I run SevenNet-0 calculations in SevenNet 0.13.0 for 13 crystals of the WC type, and the table shows the resulting minimum optical phonon frequency, maximum zone-centre phonon frequency without LO shift and lattice parameter a.

\begin{tabular}{lrrr}
\hline
crystal & min. optical phonon at Γ (cm⁻¹) & max. phonon at Γ, no LO shift (cm⁻¹) & a (Å) \\
\hline
NbN & 475.53 & 575.65 & 2.969 \\
WC & 402.24 & 467.23 & 2.928 \\
NbP & 253.36 & 261.56 & 3.355 \\
MoN & 213.68 & 373.99 & 2.883 \\
HfS & 183.29 & 211.25 & 3.392 \\
HfSe & 138.52 & 192.07 & 3.504 \\
TiAl & 137.00 & 219.89 & 2.851 \\
NbNi & 114.76 & 231.65 & 2.747 \\
CuRh & 111.04 & 241.66 & 2.680 \\
CuIr & 103.30 & 214.25 & 2.701 \\
NiPd & 93.49 & 231.17 & 2.709 \\
RuW & 67.79 & 173.59 & 2.790 \\
AgPt & 53.32 & 185.59 & 2.819 \\
\hline
\end{tabular}

Of all the crystals here, HfSe comes out with the largest lattice parameter a (3.504 Å), while CuRh has the smallest (2.680 Å). Crystals with a larger lattice parameter a mostly have a higher minimum optical phonon frequency as well, though not without exception. Against this tendency, HfSe has a larger lattice parameter a than WC (3.504 Å against 2.928 Å) and yet a lower minimum optical phonon frequency (138.52 cm⁻¹ against 402.24 cm⁻¹).